**Point defects in crystals that contain zirconium: maximum shift of a host atom and density of states near the Fermi level**

Calculations with PBE in Quantum ESPRESSO gave the maximum shift of a host atom and density of states near the Fermi level shown here. The table contains 11 point defects in crystals that contain zirconium.

| crystal | crystal structure | defect | max. shift of a host atom (Å) | DOS within 0.4 eV of the Fermi level (states/eV per atom) |
|---|---|---|---|---|
| ZrTiVN3 | P3m1 | Zr-on-V antisite, cell of 24 atoms | 0.08 | 0.472 |
| ScZr | P3m1 | Sc vacancy (site 2 of 5), cell of 39 atoms | 0.12 | 1.450 |
| Zr2TiN3 | I4/mmm | Ti vacancy, cell of 29 atoms | 0.15 | 0.294 |
| ZrHfC2 | R-3m | Zr vacancy, cell of 27 atoms | 0.11 | 0.302 |
| ZrHfMo4 | F-43m | Zr vacancy, cell of 23 atoms | 0.01 | 0.820 |
| ZrTa2C3 | P-3m1 | C vacancy (next to 3 Ta and 3 Zr), cell of 23 atoms | 0.08 | 0.315 |
| ZrTi2N3 | P-3m1 | Zr-on-Ti antisite, cell of 24 atoms | 0.06 | 0.378 |
| ZrAl3 | I4/mmm | Al vacancy (site 2 of 2), cell of 35 atoms | 0.04 | 0.458 |
| Zr | hcp | H interstitial, cell of 37 atoms | 0.03 | 1.122 |
| ZrN | rock salt | C interstitial, cell of 33 atoms | 1.38 | 0.301 |
| ZrTiN2 | R-3m | Zr vacancy, cell of 27 atoms | 0.14 | 0.304 |

As a rule, a higher density of states near the Fermi level comes with a smaller maximum shift of a host atom. The trend is clear but not strict. The Sc vacancy in ScZr and the Zr-on-Ti antisite in ZrTi2N3 go against this tendency. The Sc vacancy in ScZr has the higher density of states near the Fermi level of the two (1.450 states/eV per atom against 0.378 states/eV per atom). Yet its maximum shift of a host atom is larger (0.12 Å against 0.06 Å). The Zr vacancy in ZrHfC2 and the C interstitial in ZrN have nearly the same density of states near the Fermi level, at 0.302 states/eV per atom and 0.301 states/eV per atom. Their values of the maximum shift of a host atom differ clearly, at 0.11 Å and 1.38 Å.